Calculated Young's modulus and volume per atom for crystals that contain oxygen

The Young's modulus and volume per atom shown here were calculated for 16 crystals that contain oxygen with SevenNet 0.13.0 at the SevenNet-0 level.

```
crystal              Young's modulus (GPa)  volume per atom (Å³)
SnSiO4 (Pc)                          38.28                18.517
MgCu3O4 (Cm)                         48.30                11.827
Ba3CaMg2B3O9F3 (R3)                  64.93                14.577
AlGa2P3O12 (C2)                      66.13                13.691
Zn4SO3 (P-43m)                       89.96                14.115
MgZn4CdO6 (P3m1)                     90.63                13.090
CdSnO3 (R32)                        121.30                13.524
TiO2 (C2/m)                         146.70                12.221
MgZnAl3GaO8 (R3m)                   215.29                 9.995
LuAl2GaO6 (R3)                      217.52                10.188
HfSiGeSnO8 (I-4m2)                  218.55                11.506
Ba2HfTiO6 (P4/mmm)                  244.52                13.976
KNaNbSbO6 (F-43m)                   248.88                12.954
AlHO2 (Pnma)                        267.78                 7.516
Li2TaPO6 (R3)                       273.43                 9.082
SiGe2SnO8 (Cmmm)                    289.63                 9.983
```

SiGe2SnO8 has the highest Young's modulus in the table (289.63 GPa), and SnSiO4 has the lowest Young's modulus (38.28 GPa). A larger volume per atom tends to come with a lower Young's modulus. The trend does not always hold. Ba2HfTiO6 has a larger volume per atom than MgCu3O4 (13.976 Å³ against 11.827 Å³), yet its Young's modulus is higher: 244.52 GPa compared with 48.30 GPa. KNaNbSbO6 and MgZnAl3GaO8 also run against the trend. The volume per atom of KNaNbSbO6 is larger (12.954 Å³ against 9.995 Å³), but the Young's modulus of KNaNbSbO6, 248.88 GPa, is higher than the 215.29 GPa found for MgZnAl3GaO8. Crystals that contain magnesium, 4 in number, average 104.79 GPa in Young's modulus, compared with 185.22 GPa for the rest.

Some of these crystals exist only on paper. Calculations like these cannot tell whether each of them can be made.